Table: substitution energy and maximum gap near the Fermi level of tellurium-doped crystals

This table holds substitution energy and maximum gap near the Fermi level of 11 tellurium-doped crystals, each computed with PBEsol using VASP.

| crystal | crystal structure | defect | substitution energy (eV) | max. gap near the Fermi level (eV) |
|---|---|---|---|---|
| Sr2CrClO4 | Pbcm | Te-doped, cell of 32 atoms | 2.79 | 0.34 |
| Cd4Hg2SeS5 | Cm | Te-doped, cell of 36 atoms | 0.56 | 0.25 |
| Cs2BrCl | P4/mmm | Te-doped, +1.2% biaxial strain in the (001) plane, cell of 32 atoms | 3.33 | 3.29 |
| ZrO2 | P4_2/nmc | Te-doped, cell of 24 atoms | 7.98 | 3.18 |
| InAlSb2 | P-4m2 | Te-doped, cell of 32 atoms | 0.32 | 0.36 |
| PbBrF | P4/nmm | Te-doped, cell of 24 atoms | 2.73 | 1.59 |
| MgZn2S3 | P3m1 | Te-doped, cell of 48 atoms | 1.89 | 1.72 |
| BaMg2Bi2 | P-3m1 | Te-doped, cell of 30 atoms | -0.50 | 0.61 |
| MgSiAs2 | I-42d | Te-doped, cell of 32 atoms | 0.97 | 0.98 |
| KI | CsCl type | Te-doped, cell of 32 atoms | 2.65 | 2.75 |
| Al2In3As5 | Cm | Te-doped, cell of 30 atoms | 0.76 | 0.31 |

The substitution energy ranges from -0.50 eV for Te-doped BaMg2Bi2 to 7.98 eV for Te-doped ZrO2. Where the substitution energy is higher, the maximum gap near the Fermi level is larger in most cases. Not every pair follows this. For Te-doped Sr2CrClO4 the substitution energy is 2.79 eV, for Te-doped MgZn2S3 it is 1.89 eV, yet the maximum gap near the Fermi level of Te-doped Sr2CrClO4, at 0.34 eV, is smaller than the 1.72 eV of Te-doped MgZn2S3. Defect energies are for neutral defects, with atoms exchanged with the pure elements.